Calculated values of minimum direct gap and ionisation energy: films that contain aluminium

This entry collects minimum direct gap and ionisation energy for 9 films that contain aluminium. The values come from r2SCAN calculations carried out in VASP.

| crystal | crystal structure | film | minimum direct gap (eV) | ionisation energy (eV) |
|---|---|---|---|---|
| Sc2AlN3(001) | I4/mmm | 19.6 Å | 0.5 | 3.144 |
| Sc4AlN5(010) | Immm | 8.9 Å | 0.8 | 3.787 |
| InAlN2(11-20) | P3m1 | 5.0 Å | 0.9 | 5.273 |
| Al2GaInSb4(010) | Cm | 8.8 Å | 1.3 | 4.951 |
| Al4AsP3(010) | Cm | 9.8 Å | 1.5 | 5.863 |
| AlBPN(11-20) | P3m1 | 4.7 Å | 1.9 | 5.561 |
| Al2AsP(11-20) | R3m | 7.9 Å | 1.9 | 5.827 |
| AlN(001) | rock salt | 8.1 Å | 3.8 | 4.962 |
| LaAlO3(11-20) | R-3c | 10.7 Å | 4.3 | 6.447 |

There is a broad tendency for the ionisation energy and the minimum direct gap to rise together, with some exceptions. Al4AsP3(010) does not follow this pattern: its ionisation energy is higher than that of AlN(001) (5.863 eV against 4.962 eV), yet its minimum direct gap is smaller (1.5 eV against 3.8 eV).